Survey of band gap and mean nearest-neighbour distance in films with (001) faces that contain oxygen

The table below lists the band gap and mean nearest-neighbour distance of 9 films with (001) faces that contain oxygen, all calculated with PBEsol in Quantum ESPRESSO.

| crystal | crystal structure | film | band gap (eV) | mean nearest-neighbour distance (Å) |
|---|---|---|---|---|
| YNbO4(001) | P2_1 | 5.3 Å | 2.33 | 2.0116 |
| Al2Ge2O7(001) | C2/c | 9.1 Å | 3.44 | 1.7488 |
| ZrO2(001) | I4_1/amd | 5.3 Å | 3.56 | 2.0641 |
| Zn3W3Se4O8(001) | – | 7 Å, Se at the surface | 0.35 | 1.9993 |
| CdO(001) | rock salt | 9.4 Å | 0.00 | 2.3435 |
| BaLa2HfO6(001) | P2_1/c | 13.1 Å | 2.78 | 2.1786 |
| MoO2(001) | Fd-3m | 6.1 Å | 0.00 | 1.9517 |
| SbO2(001) | C2/c | 9.1 Å | 0.00 | 1.9746 |
| NbO2(001) | C2/m | 12.6 Å | 0.00 | 1.9171 |

The mean nearest-neighbour distance spans from 1.7488 Å for Al2Ge2O7(001) up to 2.3435 Å for CdO(001). We see no clear connection between the mean nearest-neighbour distance and the band gap across these crystals. The mean nearest-neighbour distance hardly separates YNbO4(001) from Zn3W3Se4O8(001) (2.0116 Å against 1.9993 Å), while the band gap does, at 2.33 eV and 0.35 eV.